**Computed minimum direct gaps across a set of crystals that contain fluorine**

Using VASP, the minimum direct gaps of the 6 crystals that contain fluorine collected in this table were computed with G0W0@r2SCAN. Structural relaxation had been carried out separately with r2SCAN+D3(BJ), prior to the calculations reported here. As for the mean atomic mass, it is fixed by the formula and does not depend on the calculations.

| crystal | mean atomic mass (u) | minimum direct gap (eV) |
|---|---|---|
| SiF4 (C2/c) | 20.8 | 13.2 |
| GeF4 (C2/c) | 29.7 | 10.7 |
| MoF6 (Pnma) | 30.0 | 7.6 |
| TiSb2O6F2 (P-3m1) | 38.7 | 3.6 |
| SnF4 (C2/c) | 38.9 | 6.7 |
| PbF4 (C2/c) | 56.6 | 3.2 |

There is a general tendency for the minimum direct gap to be smaller where the mean atomic mass is higher. Compared with TiSb2O6F2, SnF4 has a higher mean atomic mass (38.9 u vs. 38.7 u) and still a larger minimum direct gap (6.7 eV vs. 3.6 eV), contrary to the trend.